### Band gap, elastic constant C11 and shear modulus for a set of crystals of space group P3m1 that contain selenium

Calculations with SIESTA 5.4.2 at the LDA level have now been completed for 10 crystals of space group P3m1 that contain selenium, and the table gives their band gap, elastic constant C11 and shear modulus.

| crystal | band gap (eV) | C11 (GPa) | shear modulus (GPa) |
|---|---|---|---|
| GeTeSe | 0.00 | 75.95 | 9.5 |
| MgCd2Se3 | 1.04 | 85.03 | 14.6 |
| GeSnSe2S2 | 0.00 | 124.54 | 23.2 |
| ZrTeSe | 0.00 | 92.70 | 25.7 |
| HfTeSe | 0.00 | 99.64 | 27.1 |
| TiTeSe | 0.00 | 111.33 | 29.1 |
| ZnGeSe | 0.00 | 112.80 | 36.0 |
| PtTeSe | 0.00 | 173.64 | 36.8 |
| Re2SeS3 | 0.00 | 131.02 | 37.5 |
| PtSeS | 0.00 | 218.69 | 48.8 |

Looking across the table, shear modulus and elastic constant C11 tend to rise together, although the trend is not strict. For HfTeSe and GeSnSe2S2, things go the other way: HfTeSe leads in shear modulus with 27.1 GPa against 23.2 GPa, but its elastic constant C11 is lower, at 99.64 GPa compared with 124.54 GPa. The highest shear modulus in the table belongs to PtSeS, at 48.8 GPa, and the lowest to GeTeSe, at 9.5 GPa. Going down the group in TiTeSe 29.1 GPa, ZrTeSe 25.7 GPa, HfTeSe 27.1 GPa, the shear modulus does not change in one direction only. Of the crystals listed, 3 contain sulfur. Their mean shear modulus is 36.5 GPa, while the remaining ones average 25.5 GPa.